The following table gives mean nearest-neighbour distance and density for each of 21 crystals that contain nitrogen, as calculated at the PET-MAD-S 1.6 level in UPET.

```
crystal,structure,mean nearest-neighbour distance (Å),density (g/cm³)
Hf2CN,Pmmn,2.2704,13.1
NbWCN,Pmma,2.1751,11.9
Hf2WMo3N6,P3m1,2.2001,11.9
ZrHf2C2N,I4mm,2.2944,10.8
ZrHfN2,Pmmn,2.2664,10.5
ZrHfRu2N4,P2/m,2.1906,10.4
Ta2Nb2N5,Cm,2.1037,10.1
HfMo5CN5,P3m1,2.1858,9.8
Ti3Ta2CN4,Cm,2.1529,9.2
ZrHfTiN3,P2_1/m,2.2073,8.9
GaIn5N6,Amm2,2.1069,7.1
ZrVN2,R-3m,2.1574,6.8
Ag3SeNO3,R3c,1.8676,6.5
ZrZnN2,P3m1,2.0307,6.3
AlGa3In3BN8,Cm,1.8772,6.0
GeSn5N8,Pm,1.9806,5.8
YScGaN3,P3m1,2.2462,5.8
AlInSbN,Pmm2,2.1871,5.6
Al3In2BN6,Cm,1.8293,5.0
BeCuN,P2_1/c,1.7298,4.8
Ti4CN,I-4m2,2.0543,4.7
```

The density ranges from 4.7 g/cm³ for Ti4CN to 13.1 g/cm³ for Hf2CN. The mean nearest-neighbour distance and the density tend to rise together: a larger mean nearest-neighbour distance usually comes with a higher density. An exception is found in YScGaN3 and Ta2Nb2N5. The mean nearest-neighbour distance is 2.2462 Å for YScGaN3 and 2.1037 Å for Ta2Nb2N5, so YScGaN3 has the larger mean nearest-neighbour distance, while its density, 5.8 g/cm³, is lower than that of Ta2Nb2N5, 10.1 g/cm³. The mean nearest-neighbour distance is almost equal for NbWCN (2.1751 Å) and AlInSbN (2.1871 Å), whereas the density is 11.9 g/cm³ for the former and 5.6 g/cm³ for the latter. The 7 crystals that contain hafnium have a mean density of 10.8 g/cm³, the others one of 6.8 g/cm³.